We start with 13 crystals that contain aluminium. Their volume per atom and density were calculated with PET-OMat-S in UPET, and the table shows the results. Do not mistake the mean atomic mass for a computed property, because it comes straight from the formula of each crystal.

| crystal | structure | mean atomic mass (u) | volume per atom (Å³) | density (g/cm³) |
|---|---|---|---|---|
| Al4As3P | P-43m | 45 | 22.844 | 3.304 |
| Cr4AlCuS8 | F-43m | 40 | 17.606 | 3.739 |
| TiAlW4 | Cmmm | 135 | 16.000 | 14.015 |
| Al6CuRu | P-6m2 | 41 | 15.521 | 4.366 |
| TiAlCoW | Pmmm | 79 | 14.211 | 9.278 |
| LiAl2Pd | Heusler | 42 | 14.204 | 4.890 |
| MnAlNiAu | Pmmm | 84 | 13.952 | 10.045 |
| Al2CuIr | P4/mmm | 77 | 13.538 | 9.498 |
| AlW2N | P6_3/mmc | 102 | 12.921 | 13.130 |
| AlCo2W | P4/mmm | 82 | 12.743 | 10.708 |
| ScAlN2 | Cm | 25 | 12.315 | 3.369 |
| NbAlO4 | P-42_1m | 31 | 11.120 | 4.577 |
| Mn3AlC | Pm-3m | 41 | 10.960 | 6.176 |

The density follows the mean atomic mass fairly well here. In most pairs of crystals, the one with the higher mean atomic mass also has the higher density. One exception is worth pointing out: Al4As3P has a higher mean atomic mass than NbAlO4 (45 u against 31 u), but its density is lower, 3.304 g/cm³ compared with 4.577 g/cm³.

Although the atoms of Al4As3P are heavier than those of NbAlO4, Al4As3P is the less dense crystal. This is because each atom occupies more space, 22.844 Å³ compared with 11.120 Å³. Density depends only on mass and volume per atom, so the larger volume more than makes up for the heavier atoms. The density is highest for TiAlW4 (14.015 g/cm³) and lowest for Al4As3P (3.304 g/cm³).